We have now completed r2SCAN+rVV10 calculations in VASP for 11 crystals of space group Pnma, and the table below gives the resulting formation energy, volume per atom, effective electron mass and minimum direct gap for each of them.

```
crystal  formation energy (eV/atom)  volume per atom (Å³)  electron mass (mₑ)  minimum direct gap (eV)
SnCl2                        −1.208                25.865                 0.8                     3.59
SnBr2                        −1.035                30.637                 0.7                     3.04
ScGaO3                       −3.024                 9.996                 0.7                     5.17
Sc2Se3                       −1.869                21.090                 0.6                     0.45
SnI2                         −0.770                39.856                 0.5                     2.18
SnICl                        −1.009                31.617                 0.5                     2.74
YGaO3                        −3.121                10.937                 0.5                     4.80
GeICl                        −0.741                30.159                 0.4                     2.76
AlGaO3                       −2.606                 9.194                 0.3                     3.63
SnS                          −0.562                24.661                 0.2                     1.28
GaInO3                       −2.018                10.486                 0.2                     2.52
```

The largest volume per atom in the table belongs to SnI2 (39.856 Å³), and the smallest to AlGaO3 (9.194 Å³). In most cases, the crystals whose volume per atom is larger are also those whose formation energy is higher.

The comparison between SnBr2 and SnS runs the other way. Although the volume per atom of SnBr2 is larger, at 30.637 Å³ against 24.661 Å³, its formation energy is lower, at −1.035 eV/atom against −0.562 eV/atom. On average, the volume per atom is 10.153 Å³ among the 4 crystals that contain oxygen, compared with 29.126 Å³ among the rest of the table.